Calculated volume per atom, density and formation energy of crystals that contain molybdenum

The table below lists the volume per atom, density and formation energy of 16 crystals that contain molybdenum, as calculated with SevenNet-0 in SevenNet.

\begin{tabular}{lrrr}
\hline
crystal & volume per atom (Å³) & density (g/cm³) & formation energy (eV/atom) \\
\hline
NiPtMo2 (Pmm2) & 14.5 & 12.8 & -0.25 \\
Co2Ru3Mo3 (R32) & 13.8 & 10.6 & -0.05 \\
TaNbMoP3 (Amm2) & 15.5 & 8.3 & -0.84 \\
TiCr2MoC2 (P4mm) & 10.8 & 7.0 & -0.39 \\
W2Mo (CdI2 type) & 16.1 & 15.9 & -0.03 \\
VMoN2 (P4/mmm) & 9.5 & 7.6 & -0.58 \\
FeMo3 (Fm-3m) & 15.0 & 9.5 & 0.14 \\
Nb2V3Mo (R-3m) & 15.7 & 7.7 & -0.09 \\
TiTaMo2 (Imm2) & 16.5 & 10.6 & -0.30 \\
WMo (P2/m) & 16.1 & 14.4 & -0.02 \\
Pd8Mo (I4/mmm) & 15.4 & 11.3 & -0.09 \\
TiTaMo (I4mm) & 16.7 & 10.7 & -0.27 \\
Fe2Mo (P6\_3/mmc) & 12.1 & 9.5 & -0.12 \\
YMoSi (P4/nmm) & 19.6 & 6.0 & -0.61 \\
HfTiMo2Si8 (P2) & 14.4 & 6.2 & -0.54 \\
Mo4N3 (I4/mmm) & 11.3 & 8.9 & -0.35 \\
\hline
\end{tabular}

Looking at the formation energy column, FeMo3 stands at the top with 0.14 eV/atom, whereas TaNbMoP3, at -0.84 eV/atom, has the lowest formation energy of the table. As a broad tendency, the crystals with a higher formation energy are also the ones with a higher density, though not in every case. One exception is FeMo3 compared with NiPtMo2. Although the formation energy of FeMo3 is higher, at 0.14 eV/atom against -0.25 eV/atom, its density of 9.5 g/cm³ is lower than the 12.8 g/cm³ of NiPtMo2. The 3 crystals that contain tantalum have a mean formation energy of -0.47 eV/atom, while the remaining crystals average -0.23 eV/atom.